The outward shift of the neighbours, maximum shift of a host atom and defect formation energy reported here for 17 point defects in crystals that contain bromine are calculated values. They were obtained with UPET, using PET-OMat-S.

```
crystal     crystal structure                                                                      defect  mean outward shift of neighbours (Å)  max. shift of a host atom (Å)  defect formation energy (eV)
RbBr                rock salt                                                Rb vacancy, cell of 31 atoms                                  0.17                           0.17                         -0.81
Na2BrCl                P4/mmm                                         Cl-on-Br antisite, cell of 32 atoms                                 -0.07                           0.07                         -0.56
K5Br2Cl3                 C2/m                           Br-on-Cl antisite (site 2 of 2), cell of 30 atoms                                  0.07                           0.09                          0.47
Cs4PBr                   R-3m                                                 P vacancy, cell of 23 atoms                                  0.23                           0.29                          1.18
LiCrAsBr                 P3m1                                                As vacancy, cell of 35 atoms                                  0.18                           0.26                          2.05
Au2BrCl                I4_1md       Cl vacancy, −2.4% biaxial strain in the (001) plane, cell of 31 atoms                                  0.19                           0.92                          2.12
TiPBr                       –                                         Br vacancy, sheet, cell of 35 atoms                                  0.23                           0.25                          2.16
Mg2SnBr6                    –                                  Sn-on-Mg antisite, sheet, cell of 27 atoms                                  0.26                           0.54                          2.22
CsLiBr2                P4/nmm                                                Li vacancy, cell of 31 atoms                                  0.24                           0.43                          2.91
RbTl5BrCl5               Pmmm                                  Cl vacancy (site 1 of 3), cell of 23 atoms                                  0.14                           0.21                          3.26
CsKIBr                   Pmm2         Br vacancy, +1% biaxial strain in the (100) plane, cell of 31 atoms                                  0.23                           0.62                          3.37
K2BrCl                 P4/mmm                                                Br vacancy, cell of 31 atoms                                  0.07                           0.37                          3.57
Cs2IBr                 I4/mmm       Br vacancy, −0.8% biaxial strain in the (001) plane, cell of 31 atoms                                  0.15                           0.17                          3.60
Li2BrCl                  R-3m                                                Li vacancy, cell of 27 atoms                                  0.08                           0.17                          3.61
NaBiBr2F2                P4mm  Br-on-Na antisite, +2% biaxial strain in the (001) plane, cell of 24 atoms                                  0.18                           0.33                          5.27
Bi4BrCl3O4               Amm2                                  Bi vacancy (site 2 of 3), cell of 23 atoms                                  0.20                           0.32                          6.86
SrCaBr4                  R-3m                                                Ca vacancy, cell of 23 atoms                                  0.13                           0.15                          7.48
```

With 0.26 Å, the Sn-on-Mg antisite in Mg2SnBr6 has the largest outward shift of the neighbours of all crystals in the table, whereas the outward shift of the neighbours of the Cl-on-Br antisite in Na2BrCl is smallest, at -0.07 Å. Where the maximum shift of a host atom is larger, the outward shift of the neighbours is mostly larger too. One deviation from the trend is found when the Br vacancy in K2BrCl is compared with the Rb vacancy in RbBr: with a larger maximum shift of a host atom (0.37 Å against 0.17 Å), the Br vacancy in K2BrCl nevertheless has an outward shift of the neighbours that is smaller (0.07 Å against 0.17 Å). An additional case in which the trend is not obeyed is given by the Br-on-Na antisite in NaBiBr2F2 and the Br vacancy in TiPBr. Of the two, the larger maximum shift of a host atom is found for the Br-on-Na antisite in NaBiBr2F2, at 0.33 Å versus 0.25 Å, while the outward shift of the neighbours of the Br-on-Na antisite in NaBiBr2F2 is smaller, at 0.18 Å versus 0.23 Å. The 7 crystals that contain chlorine have a mean outward shift of the neighbours of 0.10 Å, whereas the mean for the remaining crystals is 0.20 Å.

Defect energies are reported for neutral defects, with atoms exchanged with the pure elements.